Crystals that contain tungsten: formation energy and density of states near the Fermi level

The table holds calculated formation energy and density of states near the Fermi level. It covers 7 crystals that contain tungsten. The calculations used LDA in SIESTA. The mean atomic mass is taken directly from the formula.

\begin{tabular}{lrrrr}
\hline
crystal & structure & formation energy (eV/atom) & DOS within 0.2 eV of the Fermi level (states/eV per atom) & mean atomic mass (u) \\
\hline
Ta2WMoN4 & P3m1 & -1.3452 & 0.293 & 87 \\
TiWCN & R3m & -1.0739 & 0.337 & 64 \\
HfW2MoN2 & P4mm & -1.0324 & 0.325 & 112 \\
WSnSe4 & P2/m & -0.2846 & 0.380 & 103 \\
PtW3 & Cu3Au type & -0.0415 & 0.727 & 187 \\
V3W2C5 & I-4m2 & 0.2730 & 0.637 & 58 \\
CuW & P4/nmm & 0.3552 & 0.506 & 124 \\
\hline
\end{tabular}

As a rule, the density of states near the Fermi level is higher where the formation energy is higher. The rule is not strict. Compare CuW and PtW3. The formation energy of CuW is higher: 0.3552 eV/atom against −0.0415 eV/atom. But its density of states near the Fermi level is lower: 0.506 states/eV per atom against 0.727 states/eV per atom. Of the crystals listed, 3 contain nitrogen. Mean density of states near the Fermi level: 0.318 states/eV per atom. Mean for the remainder: 0.562 states/eV per atom.